### Calculated distance to the site's neighbours and change in volume per atom of point defects in crystals that contain nickel

The following table holds calculated distance to the site's neighbours and change in volume per atom for 10 point defects in crystals that contain nickel. The calculations used HSE06 and were run in the unnamed code.

```json
[
  {"crystal": "Ga5Ni", "crystal structure": "I4/mcm", "defect": "Co-doped, cell of 24 atoms", "mean distance to neighbours (Å)": 2.5367, "change in volume (%)": -0.7},
  {"crystal": "Al6Ni3PtRu2", "crystal structure": "P4/mmm", "defect": "Fe-doped, cell of 48 atoms", "mean distance to neighbours (Å)": 2.6819, "change in volume (%)": -0.6},
  {"crystal": "FeNi3", "crystal structure": "Cu3Au type", "defect": "Re-doped, cell of 32 atoms", "mean distance to neighbours (Å)": 2.5433, "change in volume (%)": 0.8},
  {"crystal": "In2Ni3Se2", "crystal structure": "R-3m", "defect": "S-doped, cell of 28 atoms", "mean distance to neighbours (Å)": 2.1330, "change in volume (%)": -0.8},
  {"crystal": "NiSi2", "crystal structure": "fluorite", "defect": "Cd-doped, cell of 48 atoms", "mean distance to neighbours (Å)": 2.5153, "change in volume (%)": 1.2},
  {"crystal": "InNi", "crystal structure": "CsCl type", "defect": "Pb-doped, cell of 32 atoms", "mean distance to neighbours (Å)": 2.7115, "change in volume (%)": 0.8},
  {"crystal": "Ni2Ge", "crystal structure": "P6_3/mmc", "defect": "Co-doped, cell of 36 atoms", "mean distance to neighbours (Å)": 2.5930, "change in volume (%)": -0.2},
  {"crystal": "Ta2NiO6", "crystal structure": "P4_2/mnm", "defect": "12.5% Cr", "mean distance to neighbours (Å)": 2.0167, "change in volume (%)": -0.2},
  {"crystal": "Y2ZnNiO6", "crystal structure": "R-3", "defect": "Cd-doped, cell of 40 atoms", "mean distance to neighbours (Å)": 2.2215, "change in volume (%)": 3.6},
  {"crystal": "NiPdGe", "crystal structure": "P4/nmm", "defect": "As-doped, cell of 24 atoms", "mean distance to neighbours (Å)": 2.4951, "change in volume (%)": 0.4}
]
```

Between distance to the site's neighbours and change in volume per atom, the values in the table reveal no clear connection. Co-doped Ga5Ni and Cd-doped NiSi2 have nearly the same distance to the site's neighbours, 2.5367 Å and 2.5153 Å, but clearly different change in volume per atom: −0.7 % against 1.2 %.